Crystals of space group F-43m, with calculated minimum optical phonon frequency and Fermi velocity

Below are 10 crystals of space group F-43m. For each, the table gives minimum optical phonon frequency and Fermi velocity as calculated with optB88-vdW in SIESTA 5.4.2.

```
crystal	min. optical phonon at Γ (cm⁻¹)	mean Fermi velocity (×10⁵ m/s)
MgAgPdSn	78.40	10.209
Li2GaPt	139.14	8.453
LiMgAgSn	112.91	9.264
MgCuPdSn	78.51	10.889
Li2GaAu	127.19	10.209
LiMgPdSn	121.38	9.589
Li2GaRh	172.48	7.546
AgAu2Pd	111.17	9.369
Li2GaPd	138.21	8.409
Li2GaIr	169.23	8.072
```

MgCuPdSn has the highest Fermi velocity in the table, 10.889 ×10⁵ m/s. Li2GaRh has the lowest Fermi velocity, 7.546 ×10⁵ m/s. There is a tendency here. Crystals with a higher Fermi velocity usually have a lower minimum optical phonon frequency. Compare Li2GaAu with AgAu2Pd. Li2GaAu has the higher Fermi velocity (10.209 ×10⁵ m/s against 9.369 ×10⁵ m/s), but its minimum optical phonon frequency is higher (127.19 cm⁻¹ against 111.17 cm⁻¹). Mean Fermi velocity: 8.792 ×10⁵ m/s for the 7 crystals that contain lithium, 10.156 ×10⁵ m/s for the rest.